Table of change in volume per atom and distance to the site's neighbours for point defects in crystals that contain oxygen

The table lists 13 point defects in crystals that contain oxygen with their change in volume per atom and distance to the site's neighbours. All values were calculated with PET-MAD-S 1.6 in UPET.

\begin{tabular}{lrrrr}
\hline
crystal & crystal structure & defect & change in volume (\%) & mean distance to neighbours (Å) \\
\hline
Li2NbBiO6 & R3 & W-doped, cell of 40 atoms & -1.12 & 1.944 \\
MgH2SeO5 & C2/c & In-doped, cell of 36 atoms & 1.73 & 2.173 \\
CdSnO3 & C2/m & 16.7\% Sb & 0.64 & 2.032 \\
CuO & P4\_2/mmc & 12.5\% N & -0.66 & 1.900 \\
K2NbBiO6 & Fm-3m & Mo-doped, cell of 40 atoms & 0.28 & 1.911 \\
HfWO4 & Cmmm & 12.5\% Sb, −1\% biaxial strain in the (001) plane & 1.71 & 2.241 \\
ZnAl2SnO6 & P-3m1 & Ge-doped, cell of 40 atoms & 0.10 & 1.823 \\
MgZn2CdO4 & Pm & B-doped, cell of 32 atoms & -4.11 & 1.524 \\
KBe2BO3F2 & R32 & Ra-doped, cell of 36 atoms & 4.58 & 2.841 \\
Ag3O4 & P2\_1/c & 16.7\% Au & 1.56 & 2.000 \\
TiIrO4 & Cmmm & Rh-doped, cell of 24 atoms & -0.55 & 1.994 \\
HfSnO4 & Cmmm & 12.5\% F, +3\% biaxial strain in the (001) plane & 3.52 & 2.233 \\
Li3Ti4O8 & C2/m & 12.5\% Hf & 2.47 & 2.091 \\
\hline
\end{tabular}

The distance to the site's neighbours and the change in volume per atom tend to rise together. Where the distance to the site's neighbours is larger, the change in volume per atom is mostly larger too. Compare W-doped Li2NbBiO6 and Ge-doped ZnAl2SnO6. The distance to the site's neighbours of W-doped Li2NbBiO6 is larger, at 1.944 Å against 1.823 Å. Yet its change in volume per atom is smaller: -1.12 % against 0.10 %. Another exception appears when HfWO4 with 12.5% Sb is compared with Li3Ti4O8 with 12.5% Hf. HfWO4 with 12.5% Sb has a larger distance to the site's neighbours (2.241 Å against 2.091 Å). Its change in volume per atom is still smaller (1.71 % against 2.47 %). The change in volume per atom reaches its maximum for Ra-doped KBe2BO3F2 and its minimum for B-doped MgZn2CdO4. The two values are 4.58 % and -4.11 %.